This entry collects calculated values of the cohesive energy, lattice parameter a and effective electron mass for 6 crystals of space group R-3m. All calculations were carried out in VASP 6.6.1 at the r2SCAN level.

```
crystal  cohesive energy (eV/atom)  a (Å)  electron mass (mₑ)
AlCuO2                         5.6  2.803                0.72
ZnCN2                          4.8  3.240                0.67
CdCN2                          4.6  3.557                0.67
LiAlO2                         5.7  2.796                0.53
AlCuS2                         4.2  3.533                0.39
GaAgO2                         4.2  2.991                0.35
```

Taken as a whole, the data suggest that a higher cohesive energy is usually accompanied by a smaller lattice parameter a. An exception is CdCN2 compared with GaAgO2: its cohesive energy is higher, 4.6 eV/atom against 4.2 eV/atom, yet its lattice parameter a, 3.557 Å, is larger than the 2.991 Å of GaAgO2. A mean cohesive energy of 5.2 eV/atom is found for the 3 entries that contain oxygen, compared with 4.5 eV/atom for the rest of the table.